Crystals of space group Pm: volume per atom, density and minimum direct gap

Below are volume per atom, density and minimum direct gap of 16 crystals of space group Pm. We calculated them with Quantum ESPRESSO at the PBEsol level. The mean atomic mass follows directly from each formula.

\begin{tabular}{lrrrr}
\hline
crystal & volume per atom (Å³) & mean atomic mass (u) & density (g/cm³) & minimum direct gap (eV) \\
\hline
RbLiH2O2 & 13.8 & 21.07 & 2.54 & 3.0 \\
Si3Ge3N8 & 11.4 & 29.59 & 4.31 & 3.3 \\
KAgH2O2 & 13.1 & 30.16 & 3.83 & 1.1 \\
ZrTi3O8 & 17.5 & 30.23 & 2.87 & 3.2 \\
HfSi4GeN8 & 11.8 & 33.97 & 4.80 & 2.9 \\
KNbO3 & 12.8 & 36.00 & 4.66 & 2.8 \\
Ga2InBN4 & 10.8 & 40.14 & 6.17 & 1.3 \\
Al4As3P & 22.2 & 45.46 & 3.39 & 1.6 \\
SiGe & 21.3 & 50.36 & 3.93 & 0.4 \\
ScIn3N4 & 15.1 & 55.68 & 6.14 & 0.7 \\
Al4Sb2AsP & 25.1 & 57.17 & 3.78 & 0.6 \\
RbAuH2S2 & 21.2 & 58.10 & 4.55 & 1.1 \\
Ga4As3P & 22.0 & 66.83 & 5.04 & 0.7 \\
AlGa3SbAs3 & 24.1 & 72.83 & 5.01 & 0.3 \\
Zr2HfPb3O9 & 14.4 & 75.10 & 8.69 & 2.8 \\
Al3GaSb4 & 28.9 & 79.71 & 4.58 & 0.5 \\
\hline
\end{tabular}

- The mean atomic mass and the minimum direct gap tend to move in opposite directions.
- Zr2HfPb3O9 and SiGe go against this tendency. Zr2HfPb3O9 has the higher mean atomic mass (75.10 u against 50.36 u), but its minimum direct gap is larger (2.8 eV against 0.4 eV).
- Another exception is KNbO3 compared with KAgH2O2. The higher mean atomic mass belongs to KNbO3, with 36.00 u versus 30.16 u for KAgH2O2. The minimum direct gap of KNbO3 is still larger, at 2.8 eV versus 1.1 eV for KAgH2O2.
- KAgH2O2 and ZrTi3O8 have nearly the same mean atomic mass, 30.16 u and 30.23 u. Their minimum direct gap differs clearly: 1.1 eV against 3.2 eV.